I calculated the minimum direct gaps of 7 crystals that contain lithium with r2SCAN, using Quantum ESPRESSO, and put the results in the table below. All geometries had been relaxed with PBEsol before I ran these calculations. The mean atomic mass column comes straight from the chemical formula, not from the calculations.

```
crystal                    mean atomic mass (u)  minimum direct gap (eV)
Li3N (P6/mmm)                                 9                     1.66
Li2Mg2CS (P4mm)                              18                     1.68
Li3TaNb2O9 (Cm)                              35                     3.48
LiNbO3 (Amm2)                                30                     3.80
Li2TaNbO6 (R3)                               38                     3.89
LiIO3 (P6_3)                                 36                     3.90
BaLiF3 (cubic perovskite)                    40                     7.49
```

BaLiF3 has the largest minimum direct gap in the table at 7.49 eV, and Li3N has the smallest minimum direct gap at 1.66 eV. The minimum direct gap and the mean atomic mass follow each other fairly well: a larger minimum direct gap mostly means a higher mean atomic mass, with some exceptions. I'd point to LiNbO3 and Li3TaNb2O9 as one exception. The minimum direct gap is 3.80 eV for LiNbO3 and 3.48 eV for Li3TaNb2O9, while the mean atomic mass is 30 u for LiNbO3 and 35 u for Li3TaNb2O9, so the mean atomic mass of LiNbO3 is lower despite its larger minimum direct gap. Whether all of these crystals can be made is not something these calculations show. Some of them exist only on paper.